Ionisation energy, mean nearest-neighbour distance and minimum direct gap for a set of films with (110) faces

The table below lists the ionisation energy, mean nearest-neighbour distance and minimum direct gap of 14 films with (110) faces, all calculated at the PBEsol level with GPAW.

```
crystal         crystal structure                    film  ionisation energy (eV)  mean nearest-neighbour distance (Å)  minimum direct gap (eV)
In2AsP(110)                     –   9 Å, P at the surface                     5.1                                2.561                     0.89
Mg2CdO3(110)               I4/mmm                   4.4 Å                     4.6                                2.113                     2.21
GaSb(110)             zinc blende                  17.3 Å                     4.5                                2.639                     0.57
SnSe(110)               rock salt                   4.2 Å                     4.8                                2.743                     1.40
CdSe(110)                       –  9 Å, Se at the surface                     5.7                                2.584                     1.36
Ba2CaMoO6(110)              Fm-3m                   8.9 Å                     5.2                                2.109                     1.88
BAs(110)              zinc blende                  10.1 Å                     5.2                                2.037                     1.53
AlN(110)              zinc blende                   9.3 Å                     5.7                                1.852                     2.89
ZnTe(110)             zinc blende                  17.2 Å                     5.1                                2.599                     1.58
LiAgCl2(110)               P4/mmm                   5.3 Å                     5.4                                2.537                     2.68
InP(110)              zinc blende                   8.4 Å                     5.2                                2.520                     1.28
CaSe(110)               rock salt                   6.2 Å                     4.0                                2.891                     1.17
Ge2N2O(110)                Cmc2_1                  19.7 Å                     6.6                                1.798                     2.19
AlP(110)              zinc blende                  11.6 Å                     5.6                                2.346                     1.60
```

The extremes of ionisation energy are found in Ge2N2O(110) (6.6 eV) and CaSe(110) (4.0 eV). In most cases, the crystal with the larger mean nearest-neighbour distance of a given pair is the one with the lower ionisation energy. The tendency does not hold for CdSe(110) and Mg2CdO3(110). Although the mean nearest-neighbour distance of CdSe(110) is larger (2.584 Å as against 2.113 Å), its ionisation energy of 5.7 eV is higher than the 4.6 eV of Mg2CdO3(110).